# A survey of Debye temperature and Young's modulus in crystals of space group Cm

All entries in the table below, the Debye temperature and Young's modulus of 9 crystals of space group Cm, are results of calculations with PET-MAD-S 1.6 performed in UPET 0.3.1.

```
crystal,elastic Debye temperature (K),Young's modulus (GPa)
CsK3Se6,163,23
Ba4Y2ScInSe10,213,52
Mg6Se5S,270,47
Al3GaSb3As,285,76
AlGaIn3As2P3,311,88
Al3Ga3SbAs3P2,361,102
YGa2N3,435,142
SiGe4C7,524,156
TaWCN,529,465
```

Of the crystals in the table, TaWCN has the highest Young's modulus, at 465 GPa, and CsK3Se6 the lowest, at 23 GPa. Crystals with a higher Young's modulus mostly show a higher Debye temperature too, even if a few do not follow this pattern. One exception is Ba4Y2ScInSe10: its Young's modulus of 52 GPa is higher than that of Mg6Se5S (47 GPa), but its Debye temperature, 213 K, is lower than the 270 K of Mg6Se5S.